**Computed mean nearest-neighbour distance, formation energy and density of selected crystals of space group C2**

The table below lists the mean nearest-neighbour distance, formation energy and density of 15 crystals of space group C2. All values were calculated with PET-MAD-S 1.6 in UPET.

```
crystal,mean nearest-neighbour distance (Å),formation energy (eV/atom),density (g/cm³)
Mg10InTl,3.1561,-0.0447,3.429
Li2In2SeS3,2.4622,-1.1346,3.678
Ga3InCd2S8,2.3185,-0.8272,4.005
GaIn3Cd2S8,2.3983,-0.7877,4.203
Cd2Si2AsP3,2.3453,-0.2579,4.258
Al3Ga2InSb4P2,2.5490,-0.3157,4.553
Sc3Al2InN6,2.1230,-1.5056,5.111
ZnCu2SnSe2S2,2.3555,-0.5350,5.158
In2B3N5,1.6095,-0.4979,5.951
ScAlGa2In4N8,1.9943,-0.6189,5.963
Zr6Hf2C3N5,2.2889,-1.6960,8.480
Au4Br3N3,2.1731,0.8490,8.688
Ta3Si5Ge,2.5635,-0.4082,9.607
W2MoSi3Ge3,2.5977,-0.0772,10.028
Ta3NbAs3P,2.5725,-0.7527,10.896
```

We find no clear connection between the formation energy and the density for these crystals. Of all entries, Ta3NbAs3P shows the highest density, at 10.896 g/cm³, while Mg10InTl shows the lowest density, at 3.429 g/cm³.